Maximum zone-centre phonon frequency without LO shift, minimum optical phonon frequency, mean nearest-neighbour distance and density calculated for crystals of space group Fm-3m

For 11 crystals of space group Fm-3m, the maximum zone-centre phonon frequency without LO shift, minimum optical phonon frequency, mean nearest-neighbour distance and density were calculated with PET-MAD-S 1.6 using UPET, and the results are collected in the table.

```
crystal    max. phonon at Γ, no LO shift (cm⁻¹)  min. optical phonon at Γ (cm⁻¹)  mean nearest-neighbour distance (Å)  density (g/cm³)
LaAu3                                    116.27                               64                                 3.06             13.7
K3As                                     125.65                               69                                 3.49              2.4
InPt7                                    194.06                               73                                 2.81             19.5
Nb3W                                     194.27                              125                                 2.84             10.9
CdCu6Cl8                                 252.39                              -76                                 2.56              4.9
Li3WBr6                                  253.60                             -163                                 2.77              4.1
YPb2PS6                                  423.48                             -167                                 2.50              5.4
Cs2AuPdF6                                427.84                               63                                 2.31              6.4
Cs2NaYF6                                 464.29                               79                                 2.39              4.5
Na2ScAgF6                                570.19                             -140                                 2.24              3.2
Rb2KScH6                                1496.55                               69                                 2.29              2.3
```

In this set, the mean nearest-neighbour distance was largest for K3As, with 3.49 Å, and smallest for Na2ScAgF6, with 2.24 Å. A higher maximum zone-centre phonon frequency without LO shift tended to go with a smaller mean nearest-neighbour distance in this set. K3As did not follow this tendency. Its maximum zone-centre phonon frequency without LO shift was higher than that of LaAu3 (125.65 cm⁻¹ against 116.27 cm⁻¹), yet its mean nearest-neighbour distance was larger, at 3.49 Å against 3.06 Å. Negative entries in the phonon table stood for imaginary frequencies, and where they appeared, the structure was judged not to be stable in this form. The results did not tell us which of these crystals can actually be made, and some of them have so far existed only on paper.